For 17 crystals of two elements I computed the Fermi velocities using LDA+SOC as implemented in GPAW 26.7.0. The values are collected below. I used structures relaxed with r2SCAN as input for these calculations. Mean atomic masses follow from the formulas and are given here only for comparison.

```
crystal  structure  mean Fermi velocity (×10⁵ m/s)  mean atomic mass (u)
GaP      rock salt                            8.32                  50.3
Sc2C     CdI2 type                            2.07                  34.0
YB2         P6/mmm                            6.04                  36.8
NiW         P4/mmm                            4.01                 121.3
NbW           Cmmm                            7.54                 138.4
NbRe3         Cmmm                            4.78                 162.9
LiGe          Immm                            6.22                  39.8
LiSi          Immm                            6.38                  17.5
Ta2C     CdI2 type                            3.30                 124.6
RuW         P4/nmm                            3.85                 142.5
Ta3Nb         Cmmm                            4.24                 158.9
V2C      CdI2 type                            2.09                  38.0
NbMo3         Cmmm                            6.98                  95.2
TiP      rock salt                            5.01                  39.4
NbW3          Cmmm                            7.00                 161.1
Ge3C          P3m1                            4.36                  57.5
ZnAg     CsCl type                           14.08                  86.6
```

In this set the mean atomic mass does not follow the Fermi velocity in any clear way. ZnAg has the highest Fermi velocity in the table, 14.08 ×10⁵ m/s, and Sc2C the lowest, 2.07 ×10⁵ m/s.